Calculations with revPBE in GPAW 26.7.0 gave net spin moments per atom for 9 crystals of three elements. The table collects the results. These calculations start from structures relaxed with PBEsol. Mean atomic masses come from the chemical formula alone.

```
crystal            mean atomic mass (u)  net moment per atom (μB)
CrCdTe2 (R3m)                       105                      1.00
CoNiW2 (P4/mmm)                     121                      0.19
GaCo3Cu4 (P3m1)                      63                      0.59
Co2Cu3Ag (Pm)                        69                      0.51
MnInNi2 (Heusler)                    72                      1.04
InFe3O6 (R3)                         38                      0.50
MnZnO2 (P3m1)                        38                      1.24
Co3NiB2 (Fmm2)                       43                      0.42
MnInCu2 (Heusler)                    74                      0.92
```

The net spin moment per atom does not follow the mean atomic mass in any clear way here.